The table lists the density and volume per atom of 9 crystals of three elements, calculated with MACE-MPA-0 in MACE.

```
crystal   structure  density (g/cm³)  volume per atom (Å³)
InBN2           R3m             5.98                 10.66
NbGaO4        P-4m2             5.87                 10.68
Co2NiCu2       Immm             8.89                 11.34
AlAgO2     P6_3/mmc             6.01                 11.52
Fe2CoRu      P4/mmm             9.15                 12.33
NiCu2Sn        Pmmn             9.17                 13.79
NiAu2Sn       F-43m            13.68                 17.34
Mg4SiSn      P4/mmm             2.85                 23.66
In6As5P        P3m1             5.19                 29.18
```

Across the table, the density says little about the volume per atom. Density is the mean atomic mass divided by the volume per atom. With mass in u and volume in Å³, multiplying by 1.6605 gives g/cm³. The volume per atom ranges from 10.66 Å³ for InBN2 to 29.18 Å³ for In6As5P.